**A table of density and mean nearest-neighbour distance for crystals of space group P3m1**

For 16 crystals of space group P3m1, the density and mean nearest-neighbour distance were computed with r2SCAN. The program used was the unnamed code. The table summarises the results. The column of mean atomic masses requires no calculation of this kind, since it is determined by the formula alone.

\begin{tabular}{lrrr}
\hline
crystal & density (g/cm³) & mean atomic mass (u) & mean nearest-neighbour distance (Å) \\
\hline
B4PN3 & 3.341 & 14.5 & 1.6101 \\
SiGe2Pb3 & 7.035 & 132.5 & 2.7185 \\
GaIn5N6 & 6.763 & 60.7 & 2.1026 \\
Zn3HgS4 & 5.182 & 65.6 & 2.3531 \\
AlInSbAs & 4.864 & 84.6 & 2.5636 \\
SiGe2Sn3 & 5.188 & 88.2 & 2.6288 \\
Si3GeC4 & 3.968 & 25.6 & 1.8963 \\
Si5Ge6Pb & 4.758 & 65.3 & 2.4297 \\
AlInAs2 & 4.729 & 72.9 & 2.5234 \\
TiTa2SiC4 & 7.797 & 60.7 & 1.9920 \\
VSiC2 & 3.925 & 25.8 & 1.9007 \\
SrMg2BiSb & 4.968 & 93.4 & 3.0034 \\
GaIn3As4 & 5.471 & 89.2 & 2.5722 \\
ZrSi5Ge6 & 4.090 & 55.6 & 2.4230 \\
GaAlP2 & 3.226 & 39.7 & 2.3643 \\
GaIn3P4 & 4.581 & 67.3 & 2.4812 \\
\hline
\end{tabular}

There is a general tendency for the mean nearest-neighbour distance to be larger where the mean atomic mass is higher. The tendency does not hold for every pair. Compare TiTa2SiC4 and GaAlP2: TiTa2SiC4 has the higher mean atomic mass (60.7 u against 39.7 u), while its mean nearest-neighbour distance is smaller (1.9920 Å against 2.3643 Å). One more exception can be observed. Here Zn3HgS4 shows a higher mean atomic mass than ZrSi5Ge6, with 65.6 u against 55.6 u, while the mean nearest-neighbour distance of Zn3HgS4 (2.3531 Å) is smaller than that of ZrSi5Ge6 (2.4230 Å). Among these crystals, the mean nearest-neighbour distance is largest for SrMg2BiSb and smallest for B4PN3, with values of 3.0034 Å and 1.6101 Å respectively.